### Data set: volume per atom and density of crystals of two elements

We calculate the volume per atom and density of 8 crystals of two elements with PBE, running VASP, and collect the results in this table. The mean atomic mass column needs only the formula of each crystal, not a calculation.

```
crystal  structure  mean atomic mass (u)  volume per atom (Å³)  density (g/cm³)
Bi3O        P6/mmm                   161                  28.3             9.42
NaI           C2/c                    75                  34.8             3.57
Sb2Se3       P-4m2                    96                  26.7             5.98
Ca2F3         R-3m                    27                  18.8             2.42
Si3B        P6/mmm                    24                  23.2             1.70
WF3           P4mm                    60                  18.0             5.57
AlN            R3m                    20                  10.2             3.33
SrTe7         R-3m                   123                  40.4             5.04
```

Crystals with a higher mean atomic mass mostly have a higher density as well. The tendency does not hold for NaI and WF3. Although NaI has a higher mean atomic mass (75 u, against 60 u for WF3), its density of 3.57 g/cm³ is lower than the 5.57 g/cm³ of WF3. The heavier atoms of NaI would raise its density, but each occupies 34.8 Å³, while each atom of WF3 occupies 18.0 Å³. That difference in volume makes NaI the less dense crystal. Si3B shows the lowest density (1.70 g/cm³), while Bi3O shows the highest (9.42 g/cm³).